**A table of mean nearest-neighbour distance and density for crystals that contain boron**

Using LDA as implemented in VASP, we computed the mean nearest-neighbour distance and density of 12 crystals that contain boron, and the table shows them side by side. These results say nothing about whether each crystal can be made. Some of them have so far existed only on paper.

| crystal | structure | mean nearest-neighbour distance (Å) | density (g/cm³) |
|---|---|---|---|
| AlBSbAs | R3m | 2.22 | 5.18 |
| B2SbAs | Pm | 2.10 | 5.85 |
| Fe3CoB2 | Fmm2 | 2.09 | 8.30 |
| Mn2Fe5NiB4 | Pm | 2.07 | 8.21 |
| Y6InBN8 | C2/m | 2.05 | 5.61 |
| NbB2 | P6/mmm | 1.99 | 7.08 |
| Ni3B | Pnma | 1.99 | 8.77 |
| B2AsP | P-4m2 | 1.98 | 4.29 |
| Al2B2AsPN2 | Pmm2 | 1.83 | 3.01 |
| Al4InBN6 | P3m1 | 1.82 | 4.26 |
| AlBPN | R3m | 1.75 | 3.05 |
| AlBN2 | Cm | 1.58 | 3.10 |

Of all the crystals listed, Ni3B has the highest density (8.77 g/cm³) and Al2B2AsPN2 the lowest density (3.01 g/cm³). In most rows, density and mean nearest-neighbour distance move together: a higher density usually comes with a larger mean nearest-neighbour distance. Ni3B and AlBSbAs do not fit the pattern. The density of Ni3B, 8.77 g/cm³, is higher than that of AlBSbAs, 5.18 g/cm³, but its mean nearest-neighbour distance is smaller: 1.99 Å versus 2.22 Å.